The values below were calculated, not measured. They cover mean nearest-neighbour distance, density and density of states near the Fermi level for 6 crystals of space group R3m and were obtained with HSE03 in the unnamed code. The mean atomic mass needed no calculation beyond the formula.

```json
[
  {"crystal": "Ga3InBAs5", "mean nearest-neighbour distance (Å)": 2.3685, "density (g/cm³)": 5.3, "DOS within 0.2 eV of the Fermi level (states/eV per atom)": 0.02, "mean atomic mass (u)": 71},
  {"crystal": "Ga3InBSb5", "mean nearest-neighbour distance (Å)": 2.5669, "density (g/cm³)": 5.6, "DOS within 0.2 eV of the Fermi level (states/eV per atom)": 0.04, "mean atomic mass (u)": 94},
  {"crystal": "In2CuAu2Sb", "mean nearest-neighbour distance (Å)": 2.7266, "density (g/cm³)": 9.9, "DOS within 0.2 eV of the Fermi level (states/eV per atom)": 0.32, "mean atomic mass (u)": 135},
  {"crystal": "Ga3InBBi5", "mean nearest-neighbour distance (Å)": 2.6633, "density (g/cm³)": 7.4, "DOS within 0.2 eV of the Fermi level (states/eV per atom)": 0.10, "mean atomic mass (u)": 138},
  {"crystal": "In2Au2PdSb", "mean nearest-neighbour distance (Å)": 2.7345, "density (g/cm³)": 10.4, "DOS within 0.2 eV of the Fermi level (states/eV per atom)": 0.37, "mean atomic mass (u)": 142},
  {"crystal": "In2Au2SnSb", "mean nearest-neighbour distance (Å)": 2.8699, "density (g/cm³)": 9.6, "DOS within 0.2 eV of the Fermi level (states/eV per atom)": 0.33, "mean atomic mass (u)": 144}
]
```

In mean nearest-neighbour distance, the table spanned 2.3685 Å (Ga3InBAs5) to 2.8699 Å (In2Au2SnSb). In most pairs of crystals, the one with the higher density of states near the Fermi level also had the larger mean nearest-neighbour distance. The comparison of In2Au2PdSb with In2Au2SnSb ran the other way. With 0.37 states/eV per atom against 0.33 states/eV per atom, In2Au2PdSb had the higher density of states near the Fermi level, yet its mean nearest-neighbour distance of 2.7345 Å was smaller than the 2.8699 Å of In2Au2SnSb. Going down the group in Ga3InBAs5 2.3685 Å, Ga3InBSb5 2.5669 Å, Ga3InBBi5 2.6633 Å, the mean nearest-neighbour distance increased at every step.